Using TPSS in VASP, we obtained the formation energy, density and volume per atom of 8 crystals that contain tungsten. The table shows them. The mean atomic mass follows directly from the composition. It is not computed.

```
crystal   structure  mean atomic mass (u)  formation energy (eV/atom)  density (g/cm³)  volume per atom (Å³)
NbV3W2C3         R3                  72.2                     -0.3944             10.1                  11.9
WO3       ReO3 type                  58.0                     -2.0532              6.8                  14.1
Nb2V3WC3         R3                  62.1                     -0.4361              8.4                  12.2
PtW3          Pm-3n                 186.7                      0.0091             19.9                  15.5
WMoO6          P4/n                  47.0                     -1.9692              5.5                  14.1
WO3          P4/nmm                  58.0                     -2.0676              6.8                  14.2
Ta2WN3          P-6                  98.0                     -0.7440             14.3                  11.4
WS3       ReO3 type                  70.0                      0.0580              4.5                  25.6
```

Crystals with a higher density tend to have a higher mean atomic mass. Compare WO3 (ReO3 type) with WS3. The density of WO3 (ReO3 type) is higher, at 6.8 g/cm³ against 4.5 g/cm³. But its mean atomic mass is lower, at 58.0 u against 70.0 u. The volume per atom of WS3 is 25.6 Å³, compared with 14.1 Å³ for WO3 (ReO3 type). This outweighs the heavier atoms of WS3, so WS3 is the less dense of the two.